# Band gap, maximum lasting d-shell moment and maximum instantaneous d-shell moment of crystals of space group Pm

Calculated band gap, maximum lasting d-shell moment and maximum instantaneous d-shell moment are given for 7 crystals of space group Pm. The calculations were done with PBEsol+DMFT in w2dynamics. Relaxation of the structures was done beforehand, with r2SCAN+D3(BJ). The DMFT results are for the paramagnetic state at 600 K.

| crystal | band gap (eV) | max. lasting moment of a d shell (μB) | max. instantaneous moment of a d shell (μB) |
|---|---|---|---|
| NbSO | 0.0 | 0.12 | 1.592 |
| ZrTiSe2S4 | 0.5 | 0.00 | 1.482 |
| TaNbS4 | 0.0 | 0.25 | 1.692 |
| HfTiO6 | 3.4 | 0.00 | 1.159 |
| ZrTiS6 | 0.7 | 0.00 | 1.477 |
| Nb2SO3 | 0.0 | 0.14 | 1.551 |
| Nb2S3O | 0.0 | 0.19 | 1.654 |

Of these crystals, 4 contain niobium. Their mean maximum lasting d-shell moment is 0.17 μB. For the others, it is 0.00 μB. When the crystals are compared, a larger maximum lasting d-shell moment is usually matched by a larger maximum instantaneous d-shell moment. One exception is Nb2SO3 compared with NbSO: Nb2SO3 has the larger maximum lasting d-shell moment of the two (0.14 μB against 0.12 μB), yet its maximum instantaneous d-shell moment is smaller (1.551 μB against 1.592 μB).